Using GPAW at the PBE+D3(BJ) level, the formation energy and mean nearest-neighbour distance were computed for 17 crystals of space group P-3m1, and the table below reports them.

```
crystal      formation energy (eV/atom)  mean nearest-neighbour distance (Å)
CdAg2GeO4                        -0.634                                2.195
Hf3V2Te10                        -0.593                                2.798
Ta3Br8                           -1.050                                2.625
Ti3AgSe6                         -0.961                                2.575
Nb2CS2                           -1.028                                2.324
VMoS4                            -1.007                                2.372
HfPtSe4                          -0.840                                2.594
Ti2TeSe3                         -1.013                                2.593
Hf2TeSe3                         -1.201                                2.720
Ga4TeSe3                         -0.483                                2.492
ZrTiTe4                          -0.792                                2.815
Ta4RuS8                          -1.062                                2.450
Mo2TeSe3                         -0.565                                2.560
Sc2SeS2                          -1.540                                2.450
AlB2As3                           0.226                                2.082
Ti3Te2Se4                        -0.977                                2.611
Zr2Hf2SnS10                      -1.468                                2.554
```

No clear connection between the mean nearest-neighbour distance and the formation energy can be seen in these results. A similar mean nearest-neighbour distance, 2.560 Å for Mo2TeSe3 and 2.554 Å for Zr2Hf2SnS10, does not lead to a similar formation energy here: the values are -0.565 eV/atom and -1.468 eV/atom. Among all entries, AlB2As3 shows the highest formation energy and Sc2SeS2 the lowest formation energy, with values of 0.226 eV/atom and -1.540 eV/atom respectively.